## Survey of bulk modulus, band gap and Young's modulus in crystals of space group Fd-3m

Using VASP 6.6.1 with PBEsol, we computed the bulk modulus, band gap and Young's modulus for a set of 13 crystals of space group Fd-3m, listed in the table that follows.

| crystal | bulk modulus (GPa) | band gap (eV) | Young's modulus (GPa) |
|---|---|---|---|
| CsAlSe2 | 30.6 | 0.6 | 17.8 |
| CsAlS2 | 39.7 | 1.9 | 32.0 |
| LiZn | 48.6 | 0.0 | 75.3 |
| KAlO2 | 95.5 | 2.9 | 97.5 |
| CsAlO2 | 98.4 | 4.4 | 122.0 |
| MnO2 | 110.6 | 0.3 | 172.3 |
| Nb2Cd2O7 | 158.9 | 2.0 | 206.6 |
| Ta2Cd2O7 | 167.3 | 2.0 | 222.7 |
| V2Cd2O7 | 188.7 | 1.5 | 233.7 |
| Zr3N4 | 216.7 | 0.5 | 223.7 |
| Lu2Si2O7 | 244.4 | 5.0 | 365.8 |
| VW | 260.4 | 0.0 | 200.3 |
| Fe3N4 | 298.6 | 0.0 | 279.3 |

At the top of the range, the Young's modulus of Lu2Si2O7 is highest, at 365.8 GPa. At the bottom sits CsAlSe2, with 17.8 GPa. Crystals with a higher Young's modulus mostly have a higher bulk modulus as well, though the trend is not strict.

An exception to this trend shows up with V2Cd2O7 and VW. Although V2Cd2O7 has the higher Young's modulus of the two (233.7 GPa against 200.3 GPa), its bulk modulus is lower, at 188.7 GPa against 260.4 GPa. For the 4 entries that contain aluminium, the mean Young's modulus comes to 67.3 GPa, while the remaining crystals average 220.0 GPa.